Calculated net spin moment per atom and density of states near the Fermi level for 11 crystals that contain platinum. Method PBEsol, program VASP. The mean atomic mass needs no calculation and is given from the formula.

```
crystal	structure	net moment per atom (μB)	mean atomic mass (u)	DOS within 0.2 eV of the Fermi level (states/eV per atom)
Ni2Pt	Immm	0.56	104.16	1.5
CrPtO2	R-3m	0.73	69.77	0.2
Fe2Ni2Pt3Ir	Pmmm	1.17	125.82	0.9
TiPt4Mo	F-43m	0.22	154.02	1.1
Fe4CoNiPt2	Cm	1.70	91.40	0.9
Co7Pt	Fmm2	1.46	75.95	0.8
Fe2Ni2PdPt3	Pmmm	1.16	115.09	0.9
Fe6AgPt	P4/mmm	2.00	79.75	1.0
Co3Pt2	P-3m1	1.08	113.39	1.0
Co3Pt2Si3Ge2	P3m1	0.17	79.65	0.9
Co6PdPt	P4/mmm	1.38	81.89	1.2
```

Of all entries, Fe6AgPt has the largest net spin moment per atom and Co3Pt2Si3Ge2 the smallest (2.00 μB and 0.17 μB). In this set, net spin moment per atom does not follow mean atomic mass in any clear way. The mean atomic mass of Fe6AgPt (79.75 u) is close to that of Co3Pt2Si3Ge2 (79.65 u), but their net spin moment per atom values are 2.00 μB and 0.17 μB.